# Table of minimum direct gaps for crystals of three elements

Listed here are 11 crystals of three elements with their minimum direct gaps. These are calculated values, obtained with MGGAC in VASP 6.6.1, not measurements. Before these calculations, the structures had been relaxed with another method, r2SCAN. The mean atomic mass is given from the formula of each crystal. No calculation of the structure enters it.

| crystal | structure | minimum direct gap (eV) | mean atomic mass (u) |
|---|---|---|---|
| HfSiO4 | I4_1/amd | 6.482 | 45.1 |
| CaHfO3 | P6_3/mmc | 4.590 | 53.3 |
| KNbO3 | R3m | 3.822 | 36.0 |
| Zn4BeSe5 | I-4 | 3.206 | 66.5 |
| MgHfN2 | R-3m | 3.052 | 57.7 |
| MgZrN2 | R-3m | 2.716 | 35.9 |
| Zn5Se4S | R3m | 2.655 | 67.5 |
| RhPSe | P2_13 | 1.995 | 71.0 |
| MgTiN2 | R-3m | 1.978 | 25.0 |
| BaZrN2 | P4/nmm | 1.668 | 64.1 |
| MgCN2 | R-3m | 1.402 | 16.1 |

The mean atomic mass does not follow the minimum direct gap in any clear way across the crystals listed. The minimum direct gap hardly differs between RhPSe and MgTiN2, at 1.995 eV and 1.978 eV. Their mean atomic masses, 71.0 u and 25.0 u, differ clearly. The values MgTiN2 1.978 eV, MgZrN2 2.716 eV, MgHfN2 3.052 eV show the minimum direct gap increasing steadily as one element is replaced by the next heavier member of its group. A mean minimum direct gap of 4.965 eV is found for the 3 crystals that contain oxygen, against 2.334 eV for all other crystals in the table.